**Calculated band gap and formation energy of crystals of space group R3**

For 13 crystals of space group R3, the table reports the band gap and formation energy as calculated with PBE in Quantum ESPRESSO 7.5. Unlike the other columns, the mean atomic mass follows directly from the formula, not from the calculations.

| crystal | mean atomic mass (u) | band gap (eV) | formation energy (eV/atom) |
|---|---|---|---|
| Ir8Si7Ge | 113 | 0.00 | -0.5190 |
| Co8Si7Ge | 46 | 0.00 | -0.5170 |
| Hf6W6BiSb3 | 172 | 0.00 | 0.1381 |
| FeNi2PO6 | 30 | 0.00 | -1.1716 |
| FeNi2AsO6 | 34 | 0.00 | -0.9366 |
| FeNi2SbO6 | 39 | 0.00 | -0.9781 |
| TiAlRuBiO6 | 48 | 1.16 | -1.8925 |
| Zr3Ge3N8 | 43 | 1.19 | -0.5943 |
| Hf3Si3N8 | 52 | 2.78 | -1.1365 |
| Sc2AlGa3In2O12 | 37 | 2.82 | -2.2731 |
| CsTlPb2F6 | 87 | 3.45 | -2.3473 |
| Sc3Al2Ga2InO12 | 32 | 3.70 | -2.6569 |
| KNaP2O6 | 22 | 4.47 | -1.8682 |

At 0.1381 eV/atom, the formation energy of Hf6W6BiSb3 is the highest in the table. The lowest formation energy belongs to Sc3Al2Ga2InO12, with -2.6569 eV/atom. In most pairs of crystals, the one with the higher formation energy has the smaller band gap. Compared with FeNi2PO6, Zr3Ge3N8 has a higher formation energy (-0.5943 eV/atom against -1.1716 eV/atom) and still a band gap that is larger (1.19 eV against 0.00 eV). The formation energy hardly differs between TiAlRuBiO6 and KNaP2O6, at -1.8925 eV/atom and -1.8682 eV/atom, while the band gap differs clearly, at 1.16 eV and 4.47 eV.